# Calculated effective electron mass, band gap and effective hole mass of crystals of four elements

Below, the effective electron mass, band gap and effective hole mass are listed for 11 crystals of four elements. These values were obtained from calculations with rev-vdW-DF2 in VASP. The calculations were done on structures that had previously been relaxed with r2SCAN. The mean atomic mass is listed for reference. It follows from the formula and is not a result of the calculations.

<table>
<tr><th>crystal</th><th>mean atomic mass (u)</th><th>electron mass (mₑ)</th><th>band gap (eV)</th><th>hole mass (mₑ)</th></tr>
<tr><td>Lu2ScAlO6 (C2/m)</td><td>52</td><td>0.57</td><td>3.9</td><td>1.23</td></tr>
<tr><td>Cs2AlGaS4 (C2)</td><td>61</td><td>0.35</td><td>3.1</td><td>2.07</td></tr>
<tr><td>BaHf2SnO6 (P4/mmm)</td><td>71</td><td>0.65</td><td>2.8</td><td>0.53</td></tr>
<tr><td>CsAg2BrCl2 (Cmcm)</td><td>83</td><td>0.40</td><td>2.1</td><td>1.46</td></tr>
<tr><td>SrCaTi2O6 (I4mm)</td><td>32</td><td>0.60</td><td>1.9</td><td>1.24</td></tr>
<tr><td>AlGa3InP5 (R3m)</td><td>51</td><td>0.12</td><td>1.0</td><td>0.28</td></tr>
<tr><td>Ga2InBN4 (P3m1)</td><td>40</td><td>0.18</td><td>1.0</td><td>0.46</td></tr>
<tr><td>AlGa3InN5 (R3m)</td><td>42</td><td>0.15</td><td>0.8</td><td>0.50</td></tr>
<tr><td>Al2CuAsSe2 (I-4m2)</td><td>58</td><td>0.14</td><td>0.7</td><td>0.33</td></tr>
<tr><td>MgZn5Te5S (P3m1)</td><td>85</td><td>0.14</td><td>0.6</td><td>0.25</td></tr>
<tr><td>Zn2CdHgS4 (R3m)</td><td>72</td><td>0.09</td><td>0.5</td><td>0.28</td></tr>
</table>

Where the band gap is larger, the effective electron mass is mostly larger too. Against this tendency, Cs2AlGaS4 has a larger band gap than SrCaTi2O6 (3.1 eV against 1.9 eV) and still a smaller effective electron mass (0.35 mₑ against 0.60 mₑ). A mean effective electron mass of 0.61 mₑ is found for the 3 crystals that contain oxygen, compared with 0.20 mₑ for the rest.